# Calculated density of states near the Fermi level and mean nearest-neighbour distance for crystals of space group R-3m

The values in the following table are the density of states near the Fermi level and mean nearest-neighbour distance of 9 crystals of space group R-3m. I obtained them from SCAN calculations carried out in VASP.

<table>
<tr><th>crystal</th><th>DOS within 0.2 eV of the Fermi level (states/eV per atom)</th><th>mean nearest-neighbour distance (Å)</th></tr>
<tr><td>VMoC2</td><td>0.5</td><td>2.106</td></tr>
<tr><td>Zr2Mo3N5</td><td>0.5</td><td>2.194</td></tr>
<tr><td>HfTiC2</td><td>0.1</td><td>2.222</td></tr>
<tr><td>Zr3Mo2N5</td><td>0.5</td><td>2.229</td></tr>
<tr><td>MnCoNi6</td><td>1.1</td><td>2.405</td></tr>
<tr><td>SiSn</td><td>0.2</td><td>2.549</td></tr>
<tr><td>Sc2PSe</td><td>0.4</td><td>2.652</td></tr>
<tr><td>Sc2GeTe</td><td>0.1</td><td>2.794</td></tr>
<tr><td>TaPd</td><td>0.8</td><td>2.826</td></tr>
</table>

Sorting the crystals by density of states near the Fermi level brings no clear order into their mean nearest-neighbour distance.